### Results for crystals that contain cobalt, degree of spin polarisation near the Fermi level and Fermi velocity

Calculated degree of spin polarisation near the Fermi level and Fermi velocity are given for 11 crystals that contain cobalt. The calculations were done with LAK in VASP 6.6.1. For the structures, an earlier relaxation with PBEsol was used.

| crystal | structure | degree of spin polarisation (%) | mean Fermi velocity (×10⁵ m/s) |
|---|---|---|---|
| FeCo2Pt | P-6m2 | 34.56 | 5.737 |
| FeCo2Pd | P-6m2 | 54.56 | 4.699 |
| CoIrRu2 | P-6m2 | 2.35 | 4.634 |
| MnFe2Co | R-3m | 31.91 | 4.314 |
| CoNiCu2 | R-3m | 50.98 | 4.221 |
| CoNiRu | I4mm | 21.67 | 3.924 |
| Co2NiIr | P3m1 | 56.39 | 3.864 |
| CoNi2Cu | P2/m | 59.29 | 3.847 |
| FeCo2Ni | P-6m2 | 66.85 | 3.585 |
| Fe2CoNi | R-3m | 71.57 | 3.461 |
| MnCoSn2 | Heusler | 57.40 | 2.678 |

The degree of spin polarisation near the Fermi level and the Fermi velocity tend to move in opposite directions. A higher degree of spin polarisation near the Fermi level is mostly found with a lower Fermi velocity. Against this tendency, the Fermi velocity of FeCo2Pd (4.699 ×10⁵ m/s) is higher than that of CoNiRu (3.924 ×10⁵ m/s), although FeCo2Pd has a higher degree of spin polarisation near the Fermi level (54.56 % against 21.67 %).

At the top of the range in degree of spin polarisation near the Fermi level stands Fe2CoNi, with 71.57 %. At the bottom stands CoIrRu2, with 2.35 %. A steady fall in degree of spin polarisation near the Fermi level is seen down the group: FeCo2Ni 66.85 %, FeCo2Pd 54.56 %, FeCo2Pt 34.56 %. Only one element is changed. The crystals that contain nickel number 6. A mean degree of spin polarisation near the Fermi level of 54.46 % is found for them, against 36.16 % for the rest.